The table lists the lattice parameter a and density of 10 crystals with the spinel structure, calculated with PBEsol in Quantum ESPRESSO.

| crystal | a (Å) | density (g/cm³) |
|---|---|---|
| AlNi2O4 | 8.0585 | 5.289 |
| Co2SiO4 | 8.0620 | 5.323 |
| AlFe2O4 | 8.2475 | 4.799 |
| AlRu2O4 | 8.3337 | 6.728 |
| FeNi2S4 | 9.2359 | 5.083 |
| Fe2GeS4 | 9.5924 | 4.704 |
| Mn2ZnS4 | 9.6338 | 4.509 |
| FeNi2Se4 | 9.7682 | 6.971 |
| FeNi2Te4 | 10.5427 | 7.750 |
| Y2ZnSe4 | 11.3483 | 5.082 |

Among these crystals, the density is highest for FeNi2Te4, at 7.750 g/cm³, and lowest for Mn2ZnS4, at 4.509 g/cm³. No clear link between the lattice parameter a and the density is apparent in these data. With nearly equal lattice parameter a, 8.2475 Å for AlFe2O4 and 8.3337 Å for AlRu2O4, the two crystals still differ clearly in density, 4.799 g/cm³ compared with 6.728 g/cm³.